## Shear modulus, Poisson's ratio and mean nearest-neighbour distance across crystals of space group P4/mmm that contain nickel, as calculated

The table below lists the shear modulus, Poisson's ratio and mean nearest-neighbour distance of 17 crystals of space group P4/mmm that contain nickel, all calculated with MACE-MPA-0 in MACE 0.3.16.

```
crystal,shear modulus (GPa),Poisson's ratio,mean nearest-neighbour distance (Å)
NiPdSi4,22,0.42,2.3918
Hf2NiIr,29,0.41,2.7879
NiMoSi2,62,0.39,2.5472
V13Ni3,57,0.37,2.5546
Al2Ni3Cu,55,0.35,2.4667
NiCu2Hg,47,0.33,2.6820
MnNi6Pd5,67,0.32,2.5945
Fe2Ni3Pt,79,0.32,2.5391
AlNi,70,0.32,2.4982
Fe3Co2Ni,80,0.32,2.4701
CoNiSn4,33,0.32,2.6937
CoNi6Cu,94,0.29,2.4839
FeCoNiPt,102,0.29,2.5505
Fe8Co7Ni,100,0.29,2.4700
Co2NiRu,117,0.28,2.5525
La2NiSiO6,108,0.26,2.0011
MnFe2Ni,94,0.25,2.4849
```

No other crystal in the table reaches the shear modulus of Co2NiRu, 117 GPa, and none falls below that of NiPdSi4, 22 GPa. A higher shear modulus generally goes with a lower Poisson's ratio here, although individual crystals may not follow it. One pair that goes against it is NiMoSi2 and CoNiSn4. Although NiMoSi2 has the higher shear modulus, 62 GPa compared with 33 GPa, its Poisson's ratio of 0.39 is higher than the 0.32 of CoNiSn4. A mean shear modulus of 91 GPa for the 5 crystals that contain iron stands against 63 GPa for all the others.